Point defects in crystals that contain boron and their calculated density of states near the Fermi level and distance to the site's neighbours

Each row is one of 16 point defects in crystals that contain boron, and the columns give the density of states near the Fermi level and distance to the site's neighbours. The numbers are calculated, using PBEsol as implemented in VASP 6.6.1.

| crystal | crystal structure | defect | DOS within 0.4 eV of the Fermi level (states/eV per atom) | mean distance to neighbours (Å) |
|---|---|---|---|---|
| LaIr3B2 | P6/mmm | 25% Ba | 0.29 | 3.198 |
| YCo4B | P6/mmm | Ca-doped, cell of 36 atoms | 1.13 | 3.078 |
| BaIr2B2 | I4/mmm | Cl-doped, cell of 25 atoms | 0.32 | 2.711 |
| HfB2 | P6/mmm | 25% Pb | 0.15 | 2.616 |
| AlBSb2 | P3m1 | Te-doped, cell of 36 atoms | 0.17 | 2.574 |
| InBAsP | P3m1 | S-doped, cell of 36 atoms | 0.13 | 2.470 |
| HfTaB2 | P4/mmm | Si-doped, cell of 32 atoms | 0.33 | 2.458 |
| Ta3Nb3B4C2 | P-3m1 | P-doped, cell of 36 atoms | 0.30 | 2.445 |
| W2B | I4/mcm | 25% C | 0.56 | 2.360 |
| GaBAsP | R3m | S-doped, cell of 28 atoms | 0.19 | 2.230 |
| CrB4 | Immm | 25% V | 0.19 | 2.172 |
| OsB2 | Pmmn | Fe-doped, cell of 24 atoms | 0.26 | 2.131 |
| FeB4 | Pnnm | 12.5% C | 0.47 | 1.901 |
| V5SiB2 | I4/mcm | C-doped, cell of 32 atoms | 0.43 | 1.879 |
| B4AsN3 | P3m1 | 16.7% C | 0.09 | 1.589 |
| B2AsN | C2/m | 12.5% O, +3% biaxial strain in the (010) plane | 0.11 | 1.555 |

If you scan the distance to the site's neighbours column, the top value belongs to LaIr3B2 with 25% Ba with 3.198 Å and the bottom value to B2AsN with 12.5% O with 1.555 Å. In this table there is no clear connection between the density of states near the Fermi level and the distance to the site's neighbours.